**Ionisation energy, effective hole mass and effective electron mass of single layers**

What we had here were 6 single layers, and for each of them we calculated the ionisation energy, effective hole mass and effective electron mass with rev-vdW-DF2, using CP2K. Before any of this, the crystal structures had been relaxed with PBE+D3(BJ).

| crystal | ionisation energy (eV) | hole mass (mₑ) | electron mass (mₑ) |
|---|---|---|---|
| HfSe2 | 5.7 | 0.177 | 0.30 |
| PtS2 | 6.4 | 1.808 | 0.38 |
| ZrHfN2Cl2 | 6.9 | 8.183 | 0.61 |
| WS2 | 5.8 | 0.417 | 0.31 |
| Hf2TiS6 | 6.3 | 0.224 | 0.49 |
| Zr3HfSe8 | 5.7 | 0.171 | 0.32 |

We saw ionisation energy follow effective hole mass in the main, so that a larger effective hole mass usually went with a higher ionisation energy. An exception we marked was WS2. Its effective hole mass of 0.417 mₑ was larger than the 0.224 mₑ of Hf2TiS6, but its ionisation energy of 5.8 eV came out lower than the 6.3 eV of Hf2TiS6.